The table below lists the formation energy, mean nearest-neighbour distance and band gap of 8 crystals of space group P2, which we calculate with LAK in VASP.

| crystal | formation energy (eV/atom) | mean nearest-neighbour distance (Å) | band gap (eV) |
|---|---|---|---|
| ZrTiWSi6 | −0.3072 | 2.556 | 0.00 |
| HfTiWSi6 | −0.3040 | 2.554 | 0.00 |
| GeSn3O8 | −1.9558 | 1.971 | 2.21 |
| NbVIn2O8 | −2.4529 | 1.919 | 2.38 |
| Ti3GeO8 | −3.0001 | 1.904 | 2.59 |
| NbIn2SbO8 | −2.2362 | 1.991 | 3.23 |
| TaNbIn2O8 | −2.6808 | 1.978 | 3.87 |
| Si3GeO8 | −2.5277 | 1.773 | 5.21 |

At the top of the range for mean nearest-neighbour distance stands ZrTiWSi6 with 2.556 Å. At the bottom stands Si3GeO8 with 1.773 Å. As a rule, where the formation energy is higher, the mean nearest-neighbour distance is larger too. Compare NbVIn2O8 with TaNbIn2O8: NbVIn2O8 has the higher formation energy, −2.4529 eV/atom against −2.6808 eV/atom, while its mean nearest-neighbour distance of 1.919 Å is smaller than the 1.978 Å of TaNbIn2O8.